# Computed mean nearest-neighbour distance and minimum direct gap of crystals that contain sodium

Calculated values (optB88-vdW, CP2K 2026.2) of the mean nearest-neighbour distance and minimum direct gap are listed for 10 crystals that contain sodium.

| crystal | structure | mean nearest-neighbour distance (Å) | minimum direct gap (eV) |
|---|---|---|---|
| NaIO4 | I4_1/a | 1.9695 | 1.4 |
| NaCuO2 | C2/m | 1.9975 | 1.1 |
| K2NaInF6 | Fm-3m | 2.2954 | 5.4 |
| CsKNaYCl6 | F-43m | 2.8538 | 5.0 |
| Na2O | antifluorite | 2.3910 | 2.0 |
| NaBr | rock salt | 2.9849 | 4.1 |
| NaLaZr2O6 | P4/mmm | 2.2216 | 3.4 |
| NaGaTe2 | R3m | 3.0252 | 0.3 |
| K2NaRhF6 | Fm-3m | 2.2096 | 2.0 |
| K3NaS2O8 | P-3m1 | 1.8118 | 5.6 |

Of all entries, K3NaS2O8 has the largest minimum direct gap and NaGaTe2 the smallest: 5.6 eV and 0.3 eV. No clear link between minimum direct gap and mean nearest-neighbour distance is visible here.